### On the elastic constant C44, volume per atom, Poisson's ratio and elastic constant C12 of crystals that contain platinum

The table below collects the elastic constant C44, volume per atom, Poisson's ratio and elastic constant C12 of 9 crystals that contain platinum, all of which were calculated with PET-MAD-S 1.6 in UPET 0.3.1.

\begin{tabular}{lrrrrr}
\hline
crystal & structure & C44 (GPa) & volume per atom (Å³) & Poisson's ratio & C12 (GPa) \\
\hline
NbPtRu2 & P4/mmm & 190.15 & 14.77 & 0.255 & 172 \\
PtSbAs & P2\_13 & 55.98 & 20.62 & 0.260 & 60 \\
Ti4PdPt3Si4 & P-43m & 88.24 & 16.75 & 0.320 & 140 \\
Y2PdPtBi2 & R3m & 35.22 & 24.92 & 0.320 & 67 \\
Ag3Pt & I4/mmm & 51.64 & 16.69 & 0.364 & 95 \\
AlPt7 & Fm-3m & 79.57 & 15.08 & 0.367 & 192 \\
InPt6As & P4/mmm & 44.99 & 15.80 & 0.405 & 182 \\
NbCu2Pt & P4/mmm & 47.73 & 14.38 & 0.413 & 199 \\
GaPt6SiGe & P-6 & 53.52 & 15.09 & 0.418 & 198 \\
\hline
\end{tabular}

In most cases, a crystal whose volume per atom is larger than that of another has the lower elastic constant C12 of the two, though some pairs depart from this pattern. An exception can be seen in GaPt6SiGe compared with NbPtRu2, since GaPt6SiGe has a larger volume per atom (15.09 Å³ as opposed to 14.77 Å³) but a higher elastic constant C12 (198 GPa as opposed to 172 GPa). Of all the crystals listed, Y2PdPtBi2 shows the largest volume per atom (24.92 Å³), while the smallest volume per atom belongs to NbCu2Pt (14.38 Å³).